Computed isotopically pure lattice thermal conductivity at 300 K and bulk modulus for crystals that contain zinc

Each of the 6 crystals that contain zinc below is given with its isotopically pure lattice thermal conductivity at 300 K and bulk modulus. These were calculated with r2SCAN in the unnamed code.

| crystal | lattice thermal conductivity at 300 K, single isotopes (W/(m K)) | bulk modulus (GPa) |
|---|---|---|
| ZnCu2GeTe4 (I-42m) | 10 | 54 |
| Cu2ZnSnS4 (I-42m) | 10 | 77 |
| ZnCdO2 (P3m1) | 6 | 120 |
| ZnCdO2 (P-4m2) | 18 | 127 |
| MgZnO2 (Pmc2_1) | 36 | 137 |
| MgZnO2 (P-4m2) | 48 | 137 |

The isotopically pure lattice thermal conductivity at 300 K and the bulk modulus tend to go together. A higher isotopically pure lattice thermal conductivity at 300 K usually comes with a higher bulk modulus. This does not hold for ZnCu2GeTe4 and ZnCdO2 (P3m1). ZnCu2GeTe4 has the higher isotopically pure lattice thermal conductivity at 300 K of the two, 10 W/(m K) against 6 W/(m K). Its bulk modulus of 54 GPa is lower than the 120 GPa of ZnCdO2 (P3m1).